## Data on effective hole mass and minimum direct gap for crystals that contain germanium

This table contains calculated effective hole mass and minimum direct gap for 16 crystals that contain germanium. Method: LAK. Program: VASP. Lattice parameters and atomic positions come from an earlier relaxation with r2SCAN.

| crystal | structure | hole mass (mₑ) | minimum direct gap (eV) |
|---|---|---|---|
| GeSnO4 | P312 | 3.16 | 3.24 |
| CaGeH2O4 | I-42d | 2.83 | 5.14 |
| MnGeO3 | R-3 | 2.62 | 2.40 |
| ZrHf2GeO8 | Cmmm | 2.05 | 3.21 |
| Si5GeP8 | Cc | 1.82 | 1.08 |
| Mg4Si3GeN8 | P1 | 1.61 | 5.14 |
| ZrGe3O8 | Immm | 1.60 | 2.62 |
| HfGeO4 | Pmmn | 1.48 | 2.07 |
| SiGe3O8 | P2/m | 1.31 | 3.48 |
| HfGe5N8 | I-4 | 1.21 | 2.25 |
| Cu2GePbS4 | I-4 | 0.92 | 1.41 |
| Si13Ge | Cm | 0.23 | 1.34 |
| Ge2SnTe2Se | P3m1 | 0.19 | 0.76 |
| Si4Ge5Sn | Cm | 0.17 | 1.05 |
| Si5Ge6Sn | Cm | 0.17 | 0.80 |
| CsGeI3 | P4/mbm | 0.05 | 0.53 |

The 7 crystals that contain oxygen have a mean minimum direct gap of 3.17 eV, the remaining ones a mean of 1.60 eV. Crystals with a larger minimum direct gap tend to have a larger effective hole mass. An exception is SiGe3O8: its minimum direct gap is larger than that of MnGeO3 (3.48 eV against 2.40 eV), but its effective hole mass is smaller (1.31 mₑ against 2.62 mₑ). Minimum direct gap: 2.25 eV (HfGe5N8) against 1.08 eV (Si5GeP8). Effective hole mass: 1.21 mₑ (HfGe5N8) against 1.82 mₑ (Si5GeP8). Here too the minimum direct gap of HfGe5N8 is larger and its effective hole mass is smaller, contrary to the tendency. The calculations say nothing about whether all of these crystals can be prepared. Some are purely hypothetical.